### Computed effective hole mass, effective electron mass and minimum direct gap for crystals of space group Cmcm

Using VASP 6.6.1 at the rSCAN level, the effective hole mass, effective electron mass and minimum direct gap were worked out for 6 crystals of space group Cmcm, as the table shows. Before these calculations, the crystal structures had been relaxed with PBEsol. The average atomic mass came from the formula alone, not from the calculations.

```
crystal   mean atomic mass (u)  hole mass (mₑ)  electron mass (mₑ)  minimum direct gap (eV)
CsLiO                     51.9            3.23                 0.5                     1.95
AgAuS                    112.3            0.14                 0.1                     0.46
CsAu2Br3                 127.8            0.93                 0.4                     1.82
CsAgO                     85.6            0.70                 0.9                     1.68
LiAgS                     49.0            0.93                 0.4                     2.56
CsAg2Br3                  98.1            1.18                 0.4                     2.63
```

No crystal in the table exceeded the effective hole mass of CsLiO, which came to 3.23 mₑ, and none fell below the 0.14 mₑ of AgAuS. Crystals with a larger minimum direct gap mostly had a larger effective hole mass as well. The tendency did not hold for LiAgS and CsLiO. Although LiAgS had the larger minimum direct gap, 2.56 eV against 1.95 eV, its effective hole mass was smaller (0.93 mₑ against 3.23 mₑ).